Below are 11 crystals that contain phosphorus. Their Debye temperature, estimated Vickers hardness, longitudinal speed of sound and maximum zone-centre phonon frequency without LO shift were calculated using MACE-MPA-0 as implemented in MACE.

```
crystal            elastic Debye temperature (K)  estimated Vickers hardness (GPa)  longitudinal speed of sound (km/s)  max. phonon at Γ, no LO shift (cm⁻¹)
Al7Sb3P4 (R3m)                             352.5                              4.71                                5.87                                 424.9
Ga4InSb4P (I-4)                            238.8                              3.87                                3.98                                 321.6
Ga4SbAs2P (Pmm2)                           293.0                              4.92                                4.59                                 326.2
Ga4InSbP4 (R3m)                            312.8                              4.95                                4.96                                 352.2
Ga4SbAsP2 (R3m)                            305.0                              4.97                                4.77                                 352.6
AlGaPN (Pm)                                495.1                              7.98                                6.68                                 556.1
AlIn5As2P4 (P3m1)                          272.3                              4.09                                4.67                                 398.3
GaIn2As2P (P3m1)                           249.3                              3.76                                4.29                                 306.1
In6P5N (P31m)                              275.4                              4.21                                4.71                                 437.1
Al2Ga3AsP4 (Cm)                            411.9                              6.43                                6.29                                 418.8
GaIn3P4 (Amm2)                             299.5                              4.65                                5.00                                 332.9
```

Crystals with a higher maximum zone-centre phonon frequency without LO shift tend to have a higher longitudinal speed of sound as well. Compare AlIn5As2P4 and GaIn3P4: 398.3 cm⁻¹ against 332.9 cm⁻¹ for the maximum zone-centre phonon frequency without LO shift, but 4.67 km/s against 5.00 km/s for the longitudinal speed of sound, so the longitudinal speed of sound of AlIn5As2P4 is lower despite its higher maximum zone-centre phonon frequency without LO shift. Likewise, In6P5N has a higher maximum zone-centre phonon frequency without LO shift than Ga4InSbP4 (437.1 cm⁻¹ and 352.2 cm⁻¹ respectively), although the longitudinal speed of sound of In6P5N, 4.71 km/s, is lower than that of Ga4InSbP4, 4.96 km/s.